### Worked example: volume per atom, maximum zone-centre phonon frequency without LO shift and Poisson's ratio of crystals that contain antimony

The volume per atom, maximum zone-centre phonon frequency without LO shift and Poisson's ratio of 11 crystals that contain antimony appear in the table that follows. They come from calculations with SevenNet-l3i5+D3(BJ), carried out in SevenNet.

| crystal | structure | volume per atom (Å³) | max. phonon at Γ, no LO shift (cm⁻¹) | Poisson's ratio |
|---|---|---|---|---|
| Bi2Sb2Te5Se | Pm | 31.7 | 167 | 0.31 |
| Bi2Sb2Te5S | Cm | 31.0 | 165 | 0.31 |
| BiSb5Te7Se2 | Cm | 30.7 | 174 | 0.31 |
| Ga2InSb3 | P6_3mc | 30.5 | 193 | 0.33 |
| Bi2Sb2Te3Se3 | Cm | 30.3 | 166 | 0.32 |
| Na3SbTe4 | I-43m | 29.4 | 168 | 0.46 |
| Sb6Te6Se2S | Cm | 28.9 | 201 | 0.34 |
| BiSbSe3 | R3m | 27.0 | 189 | 0.30 |
| InSbTeSe2 | R3m | 27.0 | 187 | 0.37 |
| TaBi2SbO8 | P2/c | 15.8 | 863 | 0.36 |
| LiNbAgSbO6 | R3 | 11.5 | 812 | 0.29 |

The volume per atom and the maximum zone-centre phonon frequency without LO shift broadly move in opposite directions: the crystals with a larger volume per atom are, for the most part, those with a lower maximum zone-centre phonon frequency without LO shift. Compare BiSb5Te7Se2 with Bi2Sb2Te3Se3. The volume per atom of BiSb5Te7Se2 is larger (30.7 Å³ against 30.3 Å³), while its maximum zone-centre phonon frequency without LO shift is higher (174 cm⁻¹ against 166 cm⁻¹).